A comparison of mean nearest-neighbour distance and density among crystals of space group P6_3/mmc that contain carbon

The entries of the following table give the mean nearest-neighbour distance and density of 9 crystals of space group P6_3/mmc that contain carbon, as computed with PET-MAD-S 1.6 in UPET. The column for the mean atomic mass requires no calculation, as its values are determined by the chemical formula alone.

```
crystal,mean nearest-neighbour distance (Å),density (g/cm³),mean atomic mass (u)
V2AlC,2.191,4.94,35.22
Hf3C2,2.248,12.17,111.90
V2GaC,2.182,6.48,45.90
Ti3GeC2,2.219,5.39,40.04
K2CO3,1.785,2.35,23.03
Zr2InC,2.526,6.94,77.32
Ta2GaC,2.334,13.03,110.91
NbC,2.127,6.64,52.46
Ti2GeC,2.277,5.63,45.09
```

On the whole, the mean atomic mass follows the density, with crystals of higher density mostly showing a higher mean atomic mass. The trend does not hold for every pair. For Ta2GaC the density is 13.03 g/cm³, higher than the 12.17 g/cm³ of Hf3C2, but the mean atomic mass of Ta2GaC is 110.91 u, which is lower than the 111.90 u found for Hf3C2.

Why is Hf3C2 less dense than Ta2GaC, when its atoms are heavier? The explanation lies in the volumes: each atom of Hf3C2 occupies 15.3 Å³, each atom of Ta2GaC only 14.1 Å³, and since density is mean atomic mass over volume per atom, this difference decides the outcome. Among all entries, the highest density is found for Ta2GaC and the lowest density for K2CO3, with values of 13.03 g/cm³ and 2.35 g/cm³ respectively.